In this section we look at 13 point defects in crystals that contain oxygen, whose maximum gap near the Fermi level and maximum atomic spin moment were calculated with r2SCAN0 in the unnamed plane-wave code and are given in the table below. Before these calculations were made, the crystal structures had been relaxed with a different method, PBE.

| crystal | crystal structure | defect | max. gap near the Fermi level (eV) | max. spin moment of an atom (μB) |
|---|---|---|---|---|
| Li2PdO2 | Immm | 4.17% N | 3.48 | 0.55 |
| Sc2P3H3O9 | P6_3/m | Sc vacancy, cell of 33 atoms | 4.69 | 0.56 |
| Lu2TaNbO8 | P2 | Ta-on-Lu antisite (site 1 of 2), cell of 24 atoms | 3.71 | 0.37 |
| SiO2 | C2 | Al-doped, cell of 24 atoms | 6.76 | 0.21 |
| Sc2ZnGeO6 | R3 | 4.17% F | 2.52 | 0.16 |
| ZrTiPb2O6 | P4mm | N-doped, cell of 40 atoms | 2.29 | 0.65 |
| Al2O3 | Pbcn | Al vacancy, cell of 39 atoms | 5.41 | 0.68 |
| Al2GaInO6 | Cm | Hg-doped, cell of 30 atoms | 2.30 | 0.23 |
| CsNaH2O2 | Pm | Na vacancy, cell of 47 atoms | 3.77 | 0.29 |
| ScGaCu2O4 | P-3m1 | Ga vacancy, cell of 31 atoms | 1.76 | 0.31 |
| LiCrO2 | C2/m | F-doped, cell of 32 atoms | 2.47 | 2.75 |
| Ba2HfTiO6 | Amm2 | F-doped, cell of 40 atoms | 3.04 | 0.40 |
| AlGaIn2O6 | R3 | Hg-doped, cell of 40 atoms | 2.18 | 0.18 |

Setting the maximum gap near the Fermi level beside the maximum atomic spin moment, we see no recognizable trend in the values of this table.